**Table of band gap, volume per atom and density for crystals of space group Cmc2_1**

Table lists 10 crystals of space group Cmc2_1 with band gap, volume per atom and density, calculated with PBEsol in GPAW. Note on mean atomic mass: derived from the formula only.

| crystal | mean atomic mass (u) | band gap (eV) | volume per atom (Å³) | density (g/cm³) |
|---|---|---|---|---|
| Cd3TeSe2 | 104 | 0.23 | 29.85 | 5.8 |
| Mg2PbSe2S | 74 | 2.05 | 27.96 | 4.4 |
| ZrSiO4 | 31 | 5.05 | 23.38 | 2.2 |
| Na2Se2S | 47 | 0.59 | 23.03 | 3.4 |
| AlGa2P3 | 43 | 1.51 | 20.58 | 3.5 |
| Pd3PtSi4 | 78 | 0.00 | 14.68 | 8.9 |
| BaCuF4 | 46 | 0.00 | 14.20 | 5.4 |
| NbAlO4 | 31 | 3.12 | 11.88 | 4.3 |
| ScAl2N3 | 23 | 2.84 | 11.52 | 3.4 |
| SiC | 20 | 0.00 | 10.60 | 3.1 |

Range of volume per atom: from 10.60 Å³ for SiC to 29.85 Å³ for Cd3TeSe2. Crystals with a higher mean atomic mass mostly have a larger volume per atom as well. Pd3PtSi4 and ZrSiO4 go against the trend. Mean atomic mass: 78 u and 31 u. Volume per atom: 14.68 Å³ and 23.38 Å³, so the volume per atom of Pd3PtSi4 is smaller. Averaged over the 3 crystals that contain selenium, the volume per atom is 26.95 Å³. Over the rest it is 15.26 Å³.